For 8 crystals of space group R3m that contain iodine, the density and lattice parameter a were calculated with PET-MAD-S 1.6+D3(BJ), using UPET, and are given in the following table. The column of mean atomic masses does not derive from the calculations. It follows from the composition given by the formula.

```
crystal,density (g/cm³),mean atomic mass (u),a (Å)
Be2PI,3.641,44.0,3.73
CaZnIN,5.367,61.6,3.62
KYI2F2,4.332,70.0,4.16
Zn2PI,4.785,72.2,4.03
Sr2IBrCl2,3.720,75.5,4.81
ZnCdAsI,5.237,94.9,4.42
Ag2IBr,5.450,105.6,4.52
Mg2PbI6,5.149,113.0,4.25
```

- A higher mean atomic mass goes, as a rule, with a larger lattice parameter a.
- An exception is Mg2PbI6 compared with Sr2IBrCl2. Although Mg2PbI6 has the higher mean atomic mass, 113.0 u against 75.5 u, its lattice parameter a of 4.25 Å is smaller than the 4.81 Å of Sr2IBrCl2.
- The lattice parameter a ranges from 3.62 Å for CaZnIN to 4.81 Å for Sr2IBrCl2.